Here you will find calculated values of the formation energy and effective electron mass for 19 crystals that contain gallium. The calculations were done with PBEsol in Quantum ESPRESSO 7.5. The column with the mean atomic mass is derived from the formula of each crystal rather than calculated.

```
crystal     structure  formation energy (eV/atom)  electron mass (mₑ)  mean atomic mass (u)
GaIn4AsP4          Cm                       -0.23               0.040                 72.78
Ga4As3P            Pc                       -0.33               0.046                 66.83
AlGaIn6N8        P3m1                       -0.27               0.050                 56.11
Al2Ga3As5        Imm2                       -0.36               0.061                 63.77
Al3GaInAs5       Imm2                       -0.35               0.071                 64.01
Ga6SbAsP4          Pm                       -0.31               0.077                 61.58
AlGa3InP5         R3m                       -0.38               0.116                 50.58
Sc2GaN3        I4/mmm                       -1.43               0.235                 33.61
AlGa2InO6       P-3m1                       -2.06               0.244                 37.72
Sc2AlGaN4        P3m1                       -1.37               0.288                 30.33
MgAlGaO4          R3m                       -2.45               0.307                 26.43
AlGa2AsP2        P3m1                       -0.41               0.371                 50.55
Al2GaN3          Immm                       -0.99               0.376                 27.62
Sc3Ga2N5         R-3m                       -1.31               0.437                 34.43
Li2AlGaO4          Pc                       -2.42               0.442                 21.82
Sc2GaInO6         R-3                       -2.66               0.482                 37.04
GaBiTeO6         P312                       -1.37               0.518                 55.81
Mg4GaCuO6        P2/m                       -2.18               0.571                 27.21
Y2GaAsN4           Pm                       -0.76               2.475                 47.31
```

Of all crystals in the table, Y2GaAsN4 has the largest effective electron mass (2.475 mₑ) and GaIn4AsP4 the smallest (0.040 mₑ). Looking at the formation energy and the effective electron mass side by side, one tends to fall as the other rises. Compare Y2GaAsN4 with MgAlGaO4. Although Y2GaAsN4 has the higher formation energy (-0.76 eV/atom, against -2.45 eV/atom for MgAlGaO4), its effective electron mass of 2.475 mₑ is larger than the 0.307 mₑ of MgAlGaO4.